The work function and surface energy of 10 films that contain silicon were calculated with PBE, using VASP, and are collected in the table.

```
crystal	crystal structure	film	work function (eV)	surface energy (J/m²)
MoSi(001)	P2_13	7.3 Å	4.191	2.172
MnSi(001)	P2_13	9.0 Å	4.255	2.049
ScNbSi4(010)	Amm2	3.6 Å	4.320	1.767
Ru2SiGe(001)	P2_1	4.8 Å	4.638	1.966
SiPbC2(11-20)	R3m	5.1 Å	4.706	0.843
Re2SiGe(100)	P2_1	4.9 Å	4.745	1.538
PdPtSi2(010)	P2_1/m	7.2 Å	4.776	1.386
Pt2SiGe(100)	Pmn2_1	9.1 Å	4.809	1.238
SiSnC2(11-20)	P3m1	5.0 Å	4.809	1.721
PtSi(100)	Pnma	8.5 Å	4.934	1.457
```

A higher surface energy generally goes with a smaller work function in this set. SiSnC2(11-20) and SiPbC2(11-20) depart from this tendency. SiSnC2(11-20) has the higher surface energy (1.721 J/m² against 0.843 J/m²), yet its work function (4.809 eV) is larger than that of SiPbC2(11-20) (4.706 eV).

Separating the 3 crystals that contain platinum from the others gives mean surface energy values of 1.360 J/m² and 1.722 J/m², respectively. The lowest surface energy in the table is that of SiPbC2(11-20) (0.843 J/m²), and the highest surface energy is that of MoSi(001) (2.172 J/m²).